The table lists the outward shift of the neighbours, density of states near the Fermi level, defect formation energy and maximum shift of a host atom of 14 point defects in crystals that contain molybdenum, as calculated with PBE+D3(BJ) in VASP.

```
crystal,crystal structure,defect,mean outward shift of neighbours (Å),DOS within 0.4 eV of the Fermi level (states/eV per atom),defect formation energy (eV),max. shift of a host atom (Å)
VMoTe2S2,P3m1,"Te-on-Mo antisite, cell of 24 atoms",0.22,0.493,4.21,0.3
NbMoS4,P-6m2,"S vacancy (next to 3 Nb), cell of 23 atoms",0.12,0.280,2.79,0.3
TiMo3Te4S4,P3m1,"Te-on-S antisite (site 1 of 4), cell of 36 atoms",0.12,0.373,0.74,0.1
TaMoSe4,P-6m2,"Se-on-Mo antisite, cell of 24 atoms",0.12,0.513,4.43,0.2
NbMo2SnS8,P-6m2,"S-on-Mo antisite, cell of 36 atoms",0.10,0.337,5.51,0.2
Mo3SnS8,P-6m2,"S-on-Mo antisite (site 2 of 2), cell of 36 atoms",0.07,0.153,5.17,0.1
TiMo3S8,P-6m2,"Mo vacancy (site 1 of 2), cell of 35 atoms",0.05,0.365,6.97,0.1
TiMoSe2S2,P-6m2,"Se-on-S antisite, cell of 24 atoms",0.04,0.365,0.45,0.1
NbMoSe2S2,P3m1,"Nb vacancy, cell of 23 atoms",0.03,0.260,4.68,0.1
Ta3MoSe8,Cm,"Ta vacancy (site 3 of 3), cell of 23 atoms",0.01,0.497,4.01,0.1
NbW2MoSe8,Pmm2,"W vacancy (site 2 of 2), cell of 23 atoms",-0.01,0.636,4.76,0.1
NbMoSe4,P-6m2,"Se vacancy (next to 3 Mo), cell of 23 atoms",-0.03,0.504,3.41,0.0
NbMo3S8,Pmm2,"S vacancy (site 3 of 4), cell of 23 atoms",-0.05,0.207,2.93,0.1
ZrMoTeS3,P3m1,"Mo-on-Zr antisite (site 2 of 2), cell of 36 atoms",-0.13,0.298,2.05,0.1
```

When the crystals are compared by outward shift of the neighbours, those with the larger values are mostly found to have a larger maximum shift of a host atom too. The Te-on-S antisite in TiMo3Te4S4 and the S-on-Mo antisite in NbMo2SnS8 go against this. Although the outward shift of the neighbours of the Te-on-S antisite in TiMo3Te4S4 (0.12 Å) is larger than that of the S-on-Mo antisite in NbMo2SnS8 (0.10 Å), a smaller maximum shift of a host atom is obtained for the Te-on-S antisite in TiMo3Te4S4: 0.1 Å against 0.2 Å. Another exception is given by the Se vacancy in NbMoSe4 and the Mo-on-Zr antisite in ZrMoTeS3. The larger outward shift of the neighbours is found for the Se vacancy in NbMoSe4 (-0.03 Å against -0.13 Å), but its maximum shift of a host atom of 0.0 Å is smaller than the 0.1 Å of the Mo-on-Zr antisite in ZrMoTeS3. Of all crystals in the table, the Mo-on-Zr antisite in ZrMoTeS3 has the smallest outward shift of the neighbours (-0.13 Å) and the Te-on-Mo antisite in VMoTe2S2 the largest (0.22 Å). Only neutral defects are considered, and atoms are taken to be exchanged with the pure elements in the energies given.